We calculated the band gaps of 18 crystals that contain oxygen with LDA in Elk and give the results in the table. These values rest on structures relaxed earlier with PBEsol. Mean atomic masses are given for comparison. They follow from the formula and are not an output of the calculations.

```
crystal,band gap (eV),mean atomic mass (u)
TiSiO4 (F-43m),4.066,23.32
TiMnO3 (R-3),1.009,30.16
MgZnO2 (P4/mmm),1.600,30.42
ZrGeO4 (Cmmm),1.277,37.98
NaSbO3 (R-3),2.713,38.55
YNbO4 (P-4m2),1.626,40.97
ZrAl2PbO6 (P4/mmm),1.833,44.84
Y2O3 (P-3m1),4.093,45.16
ScTaO4 (Cmmm),2.505,48.32
CoAgO2 (R-3m),0.180,49.70
ZnCdO2 (P4/mmm),0.000,52.45
BaSrHfTiO6 (F-43m),2.442,54.73
ZrHfO4 (P-4m2),4.152,55.62
Y2SeO2 (P-3m1),1.961,57.76
HfO2 (P4_2/mnm),3.827,70.16
HfO2 (fluorite),3.592,70.16
LaLuO3 (P3m1),3.972,72.38
GaAuO2 (P6_3/mmc),0.000,74.67
```

Knowing the band gap of a crystal in this set says little about its mean atomic mass.